**Table of volume per atom, electron mean free path at 300 K and product of resistivity and mean free path for crystals that contain molybdenum**

Below are volume per atom, electron mean free path at 300 K and product of resistivity and mean free path of 8 crystals that contain molybdenum. We calculated them with the unnamed code at the r2SCAN level.

```
crystal            volume per atom (Å³)  electron mean free path at 300 K (nm)  resistivity × mean free path (×10⁻¹⁶ Ω m²)
Ti2AlMo (P4/mmm)                   16.0                                      5                                      12.495
Ti2GaMo (P4/mmm)                   15.7                                      6                                      12.283
TiMoN (Imma)                       12.0                                      3                                      12.246
NbWMo2 (F-43m)                     16.2                                     15                                       7.609
Ti2RuMo (P4/mmm)                   15.0                                      7                                       6.943
TaNbMo2 (Heusler)                  16.7                                     16                                       6.778
NbMoN (P3m1)                       13.0                                      2                                       6.751
Ta2WMo (Heusler)                   16.7                                     12                                       6.642
```

Crystals with a larger volume per atom mostly have a longer electron mean free path at 300 K as well. Ti2AlMo and Ti2RuMo go against this tendency. Ti2AlMo has the larger volume per atom (16.0 Å³ against 15.0 Å³), but its electron mean free path at 300 K is shorter (5 nm against 7 nm).